Listed here are the band gap and volume per atom of 11 crystals that contain oxygen, as obtained from PBE+U+D3(BJ) calculations run in the unnamed plane-wave code.

| crystal | structure | band gap (eV) | volume per atom (Å³) |
|---|---|---|---|
| TiO2 | P4_2/mnm | 2.180 | 10.56 |
| Zr3TiO8 | Pmm2 | 3.100 | 11.00 |
| HfTi3O8 | Immm | 2.303 | 11.09 |
| HfTiO4 | I4_1md | 2.635 | 11.63 |
| Hf3TiO8 | Immm | 2.848 | 12.15 |
| HfO2 | P4_2/mnm | 3.940 | 12.69 |
| Mg3Zn2HgO6 | C2 | 1.174 | 12.80 |
| ScInCu2O4 | P-3m1 | 1.592 | 13.41 |
| Cu3AgO2 | R-3m | 0.238 | 14.19 |
| AgAu3O2 | R-3m | 0.834 | 17.72 |
| Na3AgO2 | R-3m | 1.364 | 19.37 |

If one sorts the crystals by band gap, the volume per atom mostly moves the other way: a larger band gap tends to come with a smaller volume per atom. Compare HfO2 with TiO2. The band gap of HfO2 is larger (3.940 eV against 2.180 eV), while its volume per atom is larger (12.69 Å³ against 10.56 Å³), contrary to the tendency. The volume per atom ranges from 10.56 Å³ for TiO2 to 19.37 Å³ for Na3AgO2.